## Change in volume per atom, density of states near the Fermi level and distance to the site's neighbours of zirconium-doped crystals

Values for change in volume per atom, density of states near the Fermi level and distance to the site's neighbours of 10 zirconium-doped crystals come from PBEsol calculations run in VASP.

```
crystal	crystal structure	defect	change in volume (%)	DOS within 0.4 eV of the Fermi level (states/eV per atom)	mean distance to neighbours (Å)
TiAl3	I4/mmm	Zr-doped, cell of 36 atoms	1.28	0.43	2.8573
HfNi2	cubic Laves	Zr-doped, cell of 24 atoms	0.27	0.78	2.8692
Nb3Al	Pm-3n	Zr-doped, cell of 32 atoms	0.89	1.26	3.0290
TiAl6Mo	P4/mmm	Zr-doped, −1.2% biaxial strain in the (001) plane, cell of 32 atoms	0.79	0.34	2.8038
NbSi2	I4/mmm	Zr-doped, cell of 27 atoms	1.38	0.37	2.7581
LiHg	CsCl type	Zr-doped, cell of 32 atoms	2.06	0.38	2.9153
LaAgPb5	P4/mmm	Zr-doped, cell of 28 atoms	-1.46	0.56	3.3700
NaCu2	cubic Laves	Zr-doped, cell of 24 atoms	-0.48	0.38	2.9499
YIr2	cubic Laves	Zr-doped, cell of 24 atoms	-0.71	0.75	3.1050
TaNbC2	P3m1	Zr-doped, cell of 48 atoms	0.55	0.32	2.2691
```

The distance to the site's neighbours ranges from 2.2691 Å for Zr-doped TaNbC2 to 3.3700 Å for Zr-doped LaAgPb5. A higher density of states near the Fermi level usually goes with a larger distance to the site's neighbours.

An exception: Zr-doped HfNi2 has a higher density of states near the Fermi level than Zr-doped LaAgPb5 (0.78 states/eV per atom, 0.56 states/eV per atom), and still its distance to the site's neighbours is smaller (2.8692 Å, 3.3700 Å). Averaged over the 3 crystals that contain niobium, the distance to the site's neighbours is 2.6854 Å, against 2.9815 Å for the rest.